### Outward shift of the neighbours, density of states near the Fermi level and maximum shift of a host atom computed for a set of point defects in crystals that contain ruthenium

Each of the 9 point defects in crystals that contain ruthenium in the table was calculated with r2SCAN in VASP, and the table gives the resulting outward shift of the neighbours, density of states near the Fermi level and maximum shift of a host atom.

```
crystal    crystal structure                                               defect  mean outward shift of neighbours (Å)  DOS within 0.4 eV of the Fermi level (states/eV per atom)  max. shift of a host atom (Å)
NbRuO4                  Cmmm  O vacancy (next to 1 Nb and 2 Ru), cell of 23 atoms                                  -0.4                                                        0.5                           0.65
BaNiRuAs2              I-4m2                         Ru vacancy, cell of 24 atoms                                  -0.2                                                        0.7                           0.17
NiRu                    R-3m                  Ni-on-Ru antisite, cell of 32 atoms                                   0.0                                                        1.4                           0.04
Ru                       hcp                         Ru vacancy, cell of 35 atoms                                   0.0                                                        0.8                           0.03
GaRu               CsCl type                         Ga vacancy, cell of 31 atoms                                   0.0                                                        0.9                           0.05
ZrRuP                  P-62m                   P-on-Ru antisite, cell of 27 atoms                                   0.0                                                        0.4                           0.30
Ir2RuSi6               P-3m1   Ru-on-Si antisite (next to 4 Ir), cell of 36 atoms                                   0.0                                                        0.4                           0.09
Zr2RuC              P6_3/mmc                          C vacancy, cell of 31 atoms                                   0.1                                                        0.6                           0.07
Al2CoRu               P4/mmm                  Al-on-Ru antisite, cell of 32 atoms                                   0.1                                                        0.4                           0.11
```

There is a general tendency for a larger maximum shift of a host atom to go with a lower density of states near the Fermi level. The comparison of the O vacancy in NbRuO4 with the Ru-on-Si antisite in Ir2RuSi6 runs against the tendency: the maximum shift of a host atom of the O vacancy in NbRuO4 is larger (0.65 Å against 0.09 Å), whereas its density of states near the Fermi level is higher (0.5 states/eV per atom against 0.4 states/eV per atom).